### Computed mean nearest-neighbour distance, maximum zone-centre phonon frequency without LO shift and minimum optical phonon frequency for crystals of two elements

Table 1 lists the mean nearest-neighbour distance, maximum zone-centre phonon frequency without LO shift and minimum optical phonon frequency of 20 crystals of two elements. I calculated all values with PBEsol in VASP 6.6.1.

```
crystal     structure  mean nearest-neighbour distance (Å)  max. phonon at Γ, no LO shift (cm⁻¹)  min. optical phonon at Γ (cm⁻¹)
Ni2Si          I4/mmm                                 2.28                                   416                            217.6
FeNi           P4/mmm                                 2.47                                   300                            212.1
FeNi2          I4/mmm                                 2.46                                   296                            183.4
Fe6Si            R-3m                                 2.39                                   350                            183.1
TaC          P6_3/mmc                                 2.13                                   712                            177.2
NbAl          WC type                                 2.85                                   340                            176.8
Pd3Ru      Cu3Au type                                 2.72                                   226                            163.6
Ta2Co    antifluorite                                 2.54                                   227                            157.3
Co3Rh      Cu3Au type                                 2.52                                   229                            141.0
TiC            P6_3mc                                 2.02                                   707                            123.3
Ta3Ag      Cu3Au type                                 2.91                                   194                            120.2
Cu2Ru       CdI2 type                                 2.54                                   245                            107.8
NbZn2     cubic Laves                                 2.63                                   341                            104.7
Ni3Ge2          P-6m2                                 2.34                                   346                             95.3
NbCu3      Cu3Au type                                 2.67                                   197                             89.0
Cd2Rh          P4/mmm                                 2.71                                   229                             81.4
Ni2Pt3          P-3m1                                 2.46                                   268                             78.0
Th2Al          I4/mcm                                 3.07                                   273                             72.2
ZrPb3          I4/mmm                                 3.15                                   127                             46.1
Zn4Ni           Im-3m                                 2.35                                   317                            −38.5
```

As a rule, though not without exception, a crystal with a higher maximum zone-centre phonon frequency without LO shift has a smaller mean nearest-neighbour distance here. I find a departure from this tendency in NbAl and Co3Rh. The maximum zone-centre phonon frequency without LO shift is 340 cm⁻¹ for NbAl and 229 cm⁻¹ for Co3Rh, so it is higher for NbAl, yet the mean nearest-neighbour distance of NbAl, 2.85 Å, is larger than the 2.52 Å of Co3Rh. Of the crystals in the table, ZrPb3 has the largest mean nearest-neighbour distance, 3.15 Å, and TiC has the smallest, 2.02 Å.

Negative values in the table of phonon frequencies stand for imaginary frequencies. Where they appear, the structure is not stable in the form considered here.